## Gap between filled and empty levels and outward shift of the neighbours for a set of point defects in crystals that contain silicon

This table contains calculated values of gap between filled and empty levels and outward shift of the neighbours for 15 point defects in crystals that contain silicon. All calculations were done in the unnamed code using PBE.

| crystal | crystal structure | defect | gap between filled and empty levels (eV) | mean outward shift of neighbours (Å) |
|---|---|---|---|---|
| SiGeN2O | Cm | O vacancy, −1.5% biaxial strain in the (001) plane, cell of 34 atoms | 3.547 | −0.3 |
| ZnSiO3 | C2/m | O vacancy (2-fold site), cell of 29 atoms | 2.695 | −0.1 |
| ScInSiGeO7 | P1 | O vacancy (site 6 of 7), cell of 32 atoms | 2.107 | −0.1 |
| SiGe3O8 | P2/m | Si-on-Ge antisite (site 2 of 2), cell of 48 atoms | 1.914 | −0.1 |
| Si7SnC8 | Pm | Si-on-C antisite (site 3 of 8), cell of 32 atoms | 0.823 | 0.2 |
| Si6GeSn | P-42m | Sn-on-Si antisite (next to 1 Ge, 2 Si and 1 Sn), cell of 32 atoms | 0.066 | 0.2 |
| SiGe2Pb3C6 | P31m | C vacancy (next to 1 Ge and 3 Pb), cell of 35 atoms | 0.028 | −0.1 |
| SiGe2Sn3N8 | Pm | Sn vacancy (site 1 of 3), cell of 27 atoms | 0.016 | 0.1 |
| Si3Ge3N8 | Imm2 | N vacancy (site 4 of 4), cell of 27 atoms | 0.000 | 0.0 |
| SiGe3 | R-3m | Si vacancy, cell of 71 atoms | 0.000 | −0.2 |
| Si2GeSn | R3m | Sn-on-Ge antisite, cell of 52 atoms | 0.000 | 0.1 |
| SiP | – | P vacancy (site 1 of 3), sheet, cell of 35 atoms | 0.000 | −0.1 |
| ZrHfSi2O8 | I-4m2 | Si vacancy (site 2 of 2), cell of 35 atoms | 0.000 | 0.1 |
| TiPtSi | Pnma | Ti vacancy, cell of 23 atoms | 0.000 | 0.0 |
| Si3Ge2 | Imm2 | Si vacancy (site 3 of 6), cell of 29 atoms | 0.000 | −0.1 |

Averaged over the 5 crystals that contain oxygen, the gap between filled and empty levels is 2.053 eV, compared with 0.093 eV for the remaining crystals. A clear trend of the outward shift of the neighbours with the gap between filled and empty levels is not found for these crystals.